Crystals of space group P-6m2: calculated density of states near the Fermi level, density and volume per atom

The density of states near the Fermi level, density and volume per atom of 14 crystals of space group P-6m2 have been calculated with WC, using SIESTA. The results are collected in the following table.

```
crystal    DOS within 0.2 eV of the Fermi level (states/eV per atom)  density (g/cm³)  volume per atom (Å³)
GeSn                                                             0.0            5.441                 29.20
SnBiF                                                            0.5            8.827                 21.74
ZrTi5                                                            1.0            5.144                 17.79
Nb4As2O                                                          0.3            7.678                 16.61
Ni2AsBr                                                          0.6            7.297                 15.49
HfNbCN                                                           0.4            9.264                 13.33
Ni4HgGe                                                          0.7           11.143                 12.62
Ti4AlCoN2                                                        0.7            5.203                 12.18
NbVCN                                                            0.5            6.103                 11.55
TaCo6W                                                           0.9           13.104                 11.38
NbCo6W                                                           1.0           11.505                 11.37
HfTaN2                                                           0.3           14.683                 10.95
TaNbN2                                                           0.1           11.659                 10.75
W2MoN3                                                           0.5           13.778                 10.16
```

The volume per atom ranges from 10.16 Å³ for W2MoN3 to 29.20 Å³ for GeSn. A tendency is seen for the volume per atom to fall as the density rises: a higher density mostly goes with a smaller volume per atom. Against the trend, a higher density is found for SnBiF than for Ti4AlCoN2 (8.827 g/cm³ and 5.203 g/cm³), whereas the volume per atom of SnBiF is larger: 21.74 Å³, compared with 12.18 Å³. The higher density of SnBiF compared with Ti4AlCoN2 is accounted for by its mean atomic mass of 116 u, against 38 u. As density is mean atomic mass over volume per atom, this difference in mass more than offsets the larger volume per atom of SnBiF. HfNbCN and NbVCN also depart from the tendency. Although a higher density is obtained for HfNbCN (9.264 g/cm³, compared with 6.103 g/cm³ for NbVCN), its volume per atom of 13.33 Å³ is larger than the 11.55 Å³ found for NbVCN. The atoms of HfNbCN are heavier on average than those of NbVCN, with a mean atomic mass of 74 u against 42 u. This is why HfNbCN is the denser of the two even though its volume per atom is larger, density being the mean atomic mass divided by the volume per atom.